### Crystals that contain tellurium: calculated band gap, density and volume per atom

This table holds the band gap, density and volume per atom that I calculated for 7 crystals that contain tellurium. The calculations were done with RPBE+D3 in VASP 6.6.1.

| crystal | structure | band gap (eV) | density (g/cm³) | volume per atom (Å³) |
|---|---|---|---|---|
| Cd3HgTe4 | P-43m | 0.34 | 6.06 | 35.9 |
| Bi2Te2Se | P2/m | 0.49 | 7.44 | 33.6 |
| BiSbTeSe2 | R3m | 0.54 | 6.74 | 30.4 |
| CdTe | wurtzite | 0.81 | 5.57 | 35.8 |
| AlGaCdTe4 | I-4 | 1.49 | 5.20 | 32.8 |
| Al2CdTe4 | I-4 | 1.79 | 4.89 | 32.8 |
| Li2Te | antifluorite | 2.58 | 3.51 | 22.3 |

The largest band gap in the table belongs to Li2Te (2.58 eV), the smallest to Cd3HgTe4 (0.34 eV). On the whole, a higher density goes with a smaller band gap in this table. Bi2Te2Se and Cd3HgTe4 are an exception. Bi2Te2Se has the higher density (7.44 g/cm³ against 6.06 g/cm³). Yet its band gap is larger, at 0.49 eV against 0.34 eV.